## Drude plasma energy, electron–phonon coupling constant, electron mean free path at 300 K and mean nearest-neighbour distance for a set of crystals that contain palladium

In this exercise we work with 9 crystals that contain palladium, whose Drude plasma energy, electron–phonon coupling constant, electron mean free path at 300 K and mean nearest-neighbour distance were computed at the PBEsol level in the unnamed plane-wave code.

| crystal | structure | Drude plasma energy (eV) | electron–phonon coupling λ | electron mean free path at 300 K (nm) | mean nearest-neighbour distance (Å) |
|---|---|---|---|---|---|
| PdRuGe | half-Heusler | 6.0 | 0.31 | 7.7 | 2.4777 |
| Cu2Pd | I4/mmm | 6.6 | 0.10 | 45.6 | 2.4842 |
| Hf2Al3Pd | R-3m | 3.6 | 0.35 | 4.8 | 2.7193 |
| TiPd3 | Cu3Au type | 2.6 | 0.07 | 43.5 | 2.7346 |
| PdPt3 | I4/mmm | 7.0 | 0.45 | 5.4 | 2.7584 |
| MgPd3 | Cu3Au type | 6.0 | 0.28 | 12.1 | 2.7621 |
| Au3Pd | Pmm2 | 6.7 | 0.13 | 35.2 | 2.8060 |
| LuPd3 | Cu3Au type | 4.8 | 0.22 | 17.3 | 2.8408 |
| CaPd2 | cubic Laves | 4.1 | 0.24 | 7.8 | 2.8443 |

The mean nearest-neighbour distance ranges from 2.4777 Å for PdRuGe up to 2.8443 Å for CaPd2. Within this table, mean nearest-neighbour distance and electron–phonon coupling constant show no clear relation. Similar mean nearest-neighbour distance does not guarantee similar electron–phonon coupling constant, as PdRuGe (2.4777 Å, 0.31) and Cu2Pd (2.4842 Å, 0.10) show.